This covers 13 films with (001) faces that contain oxygen. The ionisation energy, electron affinity and minimum direct gap in the table were all obtained from WC calculations in SIESTA. The crystal structures were relaxed beforehand with a different method, PBEsol.

| crystal | crystal structure | film | ionisation energy (eV) | electron affinity (eV) | minimum direct gap (eV) |
|---|---|---|---|---|---|
| Na2SO4(001) | Fddd | 6.2 Å | 6.9 | 1.9 | 5.0 |
| SrWO4(001) | I4_1/a | 11.8 Å | 6.9 | 2.6 | 4.3 |
| ZrHfO4(001) | P2_1 | 10.4 Å | 4.3 | 0.9 | 3.5 |
| BaLa2HfO6(001) | P2_1/c | 13.1 Å | 3.7 | 0.5 | 3.4 |
| SiGeN2O(001) | P2_1 | 9.6 Å | 6.4 | 3.7 | 3.0 |
| LiNbO3(001) | C2/c | 4.9 Å | 6.2 | 3.3 | 3.0 |
| HfGeO4(001) | P2/c | 9.9 Å | 5.5 | 3.0 | 2.5 |
| ZrTiO4(001) | P2/c | 7.6 Å | 5.9 | 3.5 | 2.4 |
| HfTiO4(001) | P2/c | 10.1 Å | 5.9 | 3.7 | 2.2 |
| Sr2TiO4(001) | I4/mmm | 6.3 Å | 3.5 | 1.6 | 2.0 |
| TiO2(001) | I4_1/amd | 7.2 Å | 6.1 | 4.5 | 1.9 |
| MgTaNbO6(001) | P-42_1m | 9.2 Å | 7.5 | 5.7 | 1.8 |
| Al2Ga2GeO8(001) | C2/m | 15.2 Å | 6.8 | 5.4 | 1.4 |

At the top end for minimum direct gap is Na2SO4(001) with 5.0 eV. At the bottom is Al2Ga2GeO8(001) with 1.4 eV. Going up in electron affinity, the minimum direct gap mostly goes down: a larger electron affinity tends to come with a smaller minimum direct gap. SiGeN2O(001) and Sr2TiO4(001) go against it. The electron affinity of SiGeN2O(001) is larger than that of Sr2TiO4(001) (3.7 eV and 1.6 eV), but the minimum direct gap of SiGeN2O(001) is larger: 3.0 eV compared with 2.0 eV. The same thing happens with Na2SO4(001) and BaLa2HfO6(001). The electron affinity of Na2SO4(001) is larger than that of BaLa2HfO6(001) (1.9 eV vs. 0.5 eV), yet its minimum direct gap is larger (5.0 eV vs. 3.4 eV). Averaged over the 4 crystals that contain titanium, the minimum direct gap is 2.1 eV, compared with 3.1 eV for the others.